The table covers 15 crystals of two elements. Each row gives minimum optical phonon frequency and density as calculated with r2SCAN, using the unnamed code.

<table>
<tr><th>crystal</th><th>structure</th><th>min. optical phonon at Γ (cm⁻¹)</th><th>density (g/cm³)</th></tr>
<tr><td>Ga2Te3</td><td>Imm2</td><td>33.15</td><td>5.373</td></tr>
<tr><td>RhSn</td><td>NiAs type</td><td>142.34</td><td>9.667</td></tr>
<tr><td>ZrSe2</td><td>P4_2/nmc</td><td>-48.37</td><td>5.714</td></tr>
<tr><td>ThTe2</td><td>Pnma</td><td>32.78</td><td>8.421</td></tr>
<tr><td>ThAl2</td><td>P6/mmm</td><td>147.05</td><td>6.752</td></tr>
<tr><td>MoB4</td><td>Immm</td><td>304.93</td><td>5.444</td></tr>
<tr><td>InCd3</td><td>Cu3Au type</td><td>56.73</td><td>8.245</td></tr>
<tr><td>Au3Bi</td><td>Fm-3m</td><td>30.86</td><td>16.091</td></tr>
<tr><td>Zr2Ag</td><td>I4/mmm</td><td>115.60</td><td>7.545</td></tr>
<tr><td>Ta3Ag</td><td>Cu3Au type</td><td>117.85</td><td>15.261</td></tr>
<tr><td>WN</td><td>WC type</td><td>469.86</td><td>16.129</td></tr>
<tr><td>BaSn3</td><td>Cu3Au type</td><td>-83.10</td><td>6.681</td></tr>
<tr><td>CoSb3</td><td>Im-3</td><td>81.95</td><td>7.588</td></tr>
<tr><td>NiBi</td><td>NiAs type</td><td>93.32</td><td>11.558</td></tr>
<tr><td>BaO2</td><td>I4/mmm</td><td>168.59</td><td>5.648</td></tr>
</table>

Sorting by minimum optical phonon frequency does not bring the density into any clear order in this set. BaSn3 has the lowest minimum optical phonon frequency, -83.10 cm⁻¹, and WN the highest, 469.86 cm⁻¹. In this table, a negative frequency stands for an imaginary one. Wherever a negative value shows up, the structure is not stable in this form.